### Table of calculated density and mean nearest-neighbour distance for crystals that contain gold

For 17 crystals that contain gold, the density and mean nearest-neighbour distance were calculated with PET-MAD-S 1.6 using UPET 0.3.1. The results are collected in the following table. The column for mean atomic mass is computed from the formula of each crystal and is independent of the method used.

```
crystal,structure,density (g/cm³),mean atomic mass (u),mean nearest-neighbour distance (Å)
Hf2In3Au3,P-4m2,13.66,161.5,2.99
CuAu2Bi,Heusler,14.09,166.6,2.94
TlAuPd2,Heusler,14.68,153.5,2.83
MgAuSn,half-Heusler,8.44,113.3,2.79
Zr2TaAu,Ama2,11.81,140.1,2.75
MgAuPd2,P4_2/mmc,11.25,108.5,2.72
AgAu4Pd,P-6m2,15.80,167.0,2.72
CuAu,C2/m,14.61,130.3,2.66
Cs4Au6S5,P31m,6.26,124.9,2.65
ZnAu,P4/nmm,13.33,131.2,2.64
Li4Cu3Au3Ge2,Cm,8.19,79.5,2.60
Cu2Au,I4/mmm,13.28,108.0,2.55
AlAuAsI,R3m,6.40,106.4,2.48
GaAuS2,C2/m,7.55,82.7,2.48
In3Au3Bi2N2,P4mm,10.72,138.1,2.41
BaAuO2,C2/m,8.38,91.6,2.19
AlAuN2,R3m,8.39,63.0,1.95
```

No crystal in the table exceeds the mean nearest-neighbour distance of Hf2In3Au3, which is 2.99 Å, and none falls below that of AlAuN2, which is 1.95 Å. In general, the mean atomic mass is higher where the mean nearest-neighbour distance is larger, with some exceptions. The tendency does not hold for MgAuPd2 and In3Au3Bi2N2: with 2.72 Å the mean nearest-neighbour distance of MgAuPd2 is larger than the 2.41 Å of In3Au3Bi2N2, while the mean atomic mass of MgAuPd2, 108.5 u, is lower than that of In3Au3Bi2N2, 138.1 u. ZnAu and Li4Cu3Au3Ge2 have nearly the same mean nearest-neighbour distance (2.64 Å and 2.60 Å), yet their mean atomic masses differ clearly, at 131.2 u and 79.5 u.